The table lists the band gap, mean nearest-neighbour distance and ionisation energy of 6 films that contain oxygen. All values were calculated with vdW-DF-C09 in SIESTA 5.4.2.

```
crystal       crystal structure    film  band gap (eV)  mean nearest-neighbour distance (Å)  ionisation energy (eV)
LaYO3(010)               P2_1/m   5.6 Å           2.86                               2.2100                    3.74
LaCuSeO(100)             P4/nmm   8.0 Å           1.52                               2.3555                    3.79
MgZnO2(110)              P4/mmm   4.3 Å           1.46                               2.1172                    4.64
Lu2O3(0001)               P-3m1  11.4 Å           3.58                               2.2232                    6.49
NaClO3(001)              P2_1/m  12.4 Å           4.60                               1.7256                    6.60
LaTaO4(010)                P2/c  11.3 Å           3.79                               1.9879                    6.71
```

- The mean nearest-neighbour distance is largest for LaCuSeO(100), at 2.3555 Å. It is smallest for NaClO3(001), at 1.7256 Å.
- The ionisation energy and the mean nearest-neighbour distance tend to move in opposite directions. A higher ionisation energy usually goes with a smaller mean nearest-neighbour distance.
- An exception is LaCuSeO(100). Its ionisation energy of 3.79 eV is higher than the 3.74 eV of LaYO3(010). Its mean nearest-neighbour distance of 2.3555 Å is larger than the 2.2100 Å of LaYO3(010).
- The ionisation energy of Lu2O3(0001) (6.49 eV) is close to that of NaClO3(001) (6.60 eV). The mean nearest-neighbour distance is not. It is 2.2232 Å for Lu2O3(0001) and 1.7256 Å for NaClO3(001).